Exercise: substitution energy and change in volume per atom for a set of point defects in crystals that contain carbon

Here 11 point defects in crystals that contain carbon are set out with their substitution energy and change in volume per atom. None of these figures is measured: each was computed with PET-MAD-S 1.6 in UPET.

```
crystal     crystal structure                      defect  substitution energy (eV)  change in volume (%)
Hf4CN3                  Pm-3m  Ge-doped, cell of 32 atoms                       4.0                   4.1
Ge3C                     P3m1  Bi-doped, cell of 32 atoms                       2.1                   2.8
Si4GeC2                   R3m  Sn-doped, cell of 42 atoms                       1.9                   1.3
Mg3TeC                  Pm-3m  Bi-doped, cell of 40 atoms                       1.4                  -0.1
SiPbC2                   P3m1  Ge-doped, cell of 48 atoms                       0.8                   0.5
HfMoCN                    P-6   W-doped, cell of 36 atoms                       0.1                   0.0
Zr3TaC4                 Pm-3m  Hf-doped, cell of 32 atoms                      -0.2                  -0.3
Si4SnC5                   R3m   N-doped, cell of 40 atoms                      -0.6                  -0.2
Si4GeSn2C5                 Pm  Al-doped, cell of 24 atoms                      -1.4                  -2.9
Zr3VC4                  Pm-3m  Ta-doped, cell of 32 atoms                      -1.5                   0.7
WSiC2                     R3m   N-doped, cell of 28 atoms                      -1.7                  -0.6
```

Crystals with a larger change in volume per atom tend, on the whole, to have a higher substitution energy as well. Compare Ta-doped Zr3VC4 with Bi-doped Mg3TeC. The change in volume per atom of Ta-doped Zr3VC4 is larger (0.7 % against -0.1 %), while its substitution energy is lower (-1.5 eV against 1.4 eV). The substitution energy is highest for Ge-doped Hf4CN3 (4.0 eV) and lowest for N-doped WSiC2 (-1.7 eV). The defects are neutral, and their energies are for atoms exchanged with the pure elements.